Computed mean nearest-neighbour distance, formation energy and density of selected crystals of space group Ama2

7 crystals of space group Ama2 are listed below with their mean nearest-neighbour distance, formation energy and density. All values were calculated with PBEsol in Quantum ESPRESSO 7.5.

```
crystal      mean nearest-neighbour distance (Å)  formation energy (eV/atom)  density (g/cm³)
ReW2Mo                                    2.5614                      0.0187           17.453
CuAgHgGeTe4                               2.6016                     −0.0051            6.625
CuAgHgGeSe4                               2.4242                     −0.1322            6.463
CuAgHgGeS4                                2.3051                     −0.1958            5.617
TaNbC2                                    2.2523                     −0.2314           10.922
GaCuSiSe4                                 2.3157                     −0.3914            5.013
LaMoP3                                    2.4428                     −0.4067            4.672
```

For ReW2Mo the formation energy is 0.0187 eV/atom, the highest formation energy listed. For LaMoP3 it is −0.4067 eV/atom, the lowest formation energy listed. Where the formation energy is higher, the density is usually higher too. One case against the trend: for CuAgHgGeSe4 the formation energy is −0.1322 eV/atom and the density is 6.463 g/cm³, for TaNbC2 the formation energy is −0.2314 eV/atom and the density is 10.922 g/cm³. The higher formation energy here comes with the lower density. Down the group, in the series CuAgHgGeS4 −0.1958 eV/atom, CuAgHgGeSe4 −0.1322 eV/atom, CuAgHgGeTe4 −0.0051 eV/atom, the formation energy increases step by step. The mean formation energy is −0.1110 eV/atom among the 3 crystals that contain germanium and −0.2527 eV/atom among the others.